Crystals that contain phosphorus, mean nearest-neighbour distance, band gap and effective electron mass

Values for mean nearest-neighbour distance, band gap and effective electron mass of 8 crystals that contain phosphorus come from PBEsol calculations run in VASP.

| crystal | structure | mean nearest-neighbour distance (Å) | band gap (eV) | electron mass (mₑ) |
|---|---|---|---|---|
| Y2VPO8 | I-4m2 | 1.74 | 3.0 | 1.757 |
| Na9SbP2 | Immm | 3.01 | 0.6 | 0.069 |
| Al5BP6 | P3m1 | 2.27 | 0.8 | 0.216 |
| Li3PO4 | Pnma | 1.69 | 5.8 | 0.624 |
| Cu5PS4Cl2 | Amm2 | 2.19 | 1.2 | 0.232 |
| Ga5InAs5P | Cm | 2.43 | 0.4 | 0.026 |
| Al2Ga6As7P | P3m1 | 2.43 | 0.6 | 0.069 |
| Al5AsP4 | R3m | 2.38 | 1.2 | 0.318 |

Crystals with a larger band gap mostly have a larger effective electron mass too. An exception: Li3PO4 has a larger band gap than Y2VPO8 (5.8 eV, 3.0 eV), and still its effective electron mass is smaller (0.624 mₑ, 1.757 mₑ). The band gap ranges from 0.4 eV for Ga5InAs5P to 5.8 eV for Li3PO4.